Computed surface energy, electron affinity, band gap and ionisation energy of films with (010) faces

Calculated surface energy, electron affinity, band gap and ionisation energy of 19 films with (010) faces are collected in the table. All values were obtained with PBEsol in GPAW 26.7.0.

```
crystal	crystal structure	film	surface energy (J/m²)	electron affinity (eV)	band gap (eV)	ionisation energy (eV)
TiSiO4(010)	Cmmm	12.6 Å	1.052	6.61	1.1	7.7
SiGeO4(010)	P2_1/c	8.6 Å	1.163	5.43	3.0	8.4
Al5InAs6(010)	Cm	6.1 Å	0.839	5.07	0.3	5.3
Al2Ga3As5(010)	Cm	6.0 Å	0.780	4.99	0.2	5.2
Ag2SO4(010)	Fddd	14.2 Å	0.240	4.90	1.2	6.1
Cd2SnO4(010)	Pbam	5.0 Å	0.932	4.77	0.9	5.7
GeSe2(010)	Fdd2	9.8 Å	0.250	4.67	1.1	5.7
AlGa2SbAs2(010)	Imm2	10.3 Å	0.646	4.31	0.5	4.8
In3Sb2As(010)	Imm2	13.5 Å	0.449	4.27	0.3	4.6
InAlN2(010)	Pmc2_1	11.5 Å	1.628	4.23	1.0	5.3
In6AsP5(010)	Cm	12.5 Å	0.698	4.17	0.9	5.1
AlInB2Sb4(010)	Cm	4.0 Å	0.386	4.16	1.0	5.1
Al2CdSnSb4(010)	Cm	4.5 Å	0.445	4.08	0.9	5.0
Bi2Sb2Te5Se(010)	Cm	4.3 Å	0.275	3.62	1.2	4.8
ScInCu2O4(010)	C2/m	8.1 Å	1.047	3.60	0.8	4.4
ZnCd3Te4(010)	Cm	6.8 Å	0.261	3.54	1.9	5.5
Si2N2O(010)	Cmc2_1	11.0 Å	2.157	3.46	3.1	6.6
CaZnF4(010)	Cmmm	3.5 Å	0.650	2.91	3.6	6.5
BaCl2(010)	Pnma	9.4 Å	0.291	1.65	5.0	6.7
```

Where the ionisation energy is higher, the band gap is usually larger too. Cd2SnO4(010) departs from this trend. Its ionisation energy is higher than that of Bi2Sb2Te5Se(010) (5.7 eV against 4.8 eV), yet its band gap is smaller (0.9 eV against 1.2 eV). A second exception is found for Al5InAs6(010) and Al2CdSnSb4(010). Al5InAs6(010) has the higher ionisation energy of the two (5.3 eV against 5.0 eV), yet its band gap is smaller than that of Al2CdSnSb4(010) (0.3 eV against 0.9 eV). Of the crystals in the table, SiGeO4(010) has the highest ionisation energy (8.4 eV) and ScInCu2O4(010) the lowest ionisation energy (4.4 eV).